The table below lists the lattice parameter a, elastic constant C11, elastic constant C44 and bulk modulus of 10 crystals of space group I-42d, all of which were calculated with PET-OMat-S+D3(BJ) in UPET.

| crystal | a (Å) | C11 (GPa) | C44 (GPa) | bulk modulus (GPa) |
|---|---|---|---|---|
| In2GeTe | 6.379 | 55 | 25.4 | 40.58 |
| CdPbAs2 | 6.194 | 54 | 20.2 | 46.56 |
| Cd2TeS | 6.200 | 57 | 20.3 | 46.92 |
| MgPbP2 | 5.926 | 66 | 28.8 | 52.05 |
| GaAuTe2 | 6.238 | 70 | 26.0 | 52.64 |
| Cd2SeS | 5.996 | 65 | 22.8 | 53.95 |
| LiBS2 | 5.319 | 142 | 55.4 | 74.58 |
| MgSiP2 | 5.723 | 128 | 52.7 | 76.50 |
| Ti2GaPt2Sb | 6.057 | 204 | 69.6 | 148.20 |
| Hf2InPt2Sb | 6.309 | 227 | 75.2 | 148.52 |

Looking across the table, the elastic constant C11 and the elastic constant C44 mostly move together, so that a higher elastic constant C11 usually comes with a higher elastic constant C44. Against this trend, Cd2TeS combines a higher elastic constant C11 than In2GeTe (57 GPa versus 55 GPa) with an elastic constant C44 that is lower (20.3 GPa versus 25.4 GPa). Taking the mean elastic constant C11 separately, we obtain 59 GPa for the 3 crystals that contain cadmium and 127 GPa for all others.